## Effective hole mass, formation energy, band gap and effective electron mass of crystals that contain magnesium: calculated values

Calculations with PBEsol in CP2K were made for 9 crystals that contain magnesium, and the effective hole mass, formation energy, band gap and effective electron mass obtained from them are listed below.

| crystal | hole mass (mₑ) | formation energy (eV/atom) | band gap (eV) | electron mass (mₑ) |
|---|---|---|---|---|
| MgZnGe2O6 (R3) | 2.18 | −1.8598 | 2.5 | 0.248 |
| Mg2GeSnP4 (I-4) | 0.26 | −0.2753 | 1.3 | 0.129 |
| Mg2SnO4 (I-42d) | 2.61 | −2.0179 | 2.0 | 0.290 |
| BaMgAg2P2O8 (P-3m1) | 1.57 | −2.0950 | 1.8 | 0.408 |
| MgTiO3 (R3c) | 1.77 | −2.9947 | 3.5 | 1.824 |
| Mg2TiO4 (I-42d) | 2.52 | −2.7768 | 4.1 | 0.515 |
| Mg4CdS5 (P3m1) | 0.62 | −1.2208 | 2.0 | 0.271 |
| Mg4AsI5 (P-62m) | 0.77 | −0.8935 | 0.8 | 0.192 |
| Mg4AsBr5 (P-62m) | 1.29 | −1.1735 | 1.5 | 0.224 |

The effective hole mass ranged from 0.26 mₑ for Mg2GeSnP4 to 2.61 mₑ for Mg2SnO4. Where the effective hole mass was larger, the formation energy was mostly lower.

One exception was Mg2SnO4: its effective hole mass was larger than that of MgTiO3 (2.61 mₑ against 1.77 mₑ), yet its formation energy, −2.0179 eV/atom, was higher than the −2.9947 eV/atom of MgTiO3. The comparison of MgZnGe2O6 with BaMgAg2P2O8 gave one more exception. In spite of the larger effective hole mass of MgZnGe2O6, 2.18 mₑ compared with 1.57 mₑ, its formation energy of −1.8598 eV/atom was higher than the −2.0950 eV/atom of BaMgAg2P2O8. For the 5 crystals that contain oxygen, the mean effective hole mass was 2.13 mₑ. For the rest of the table it was 0.73 mₑ.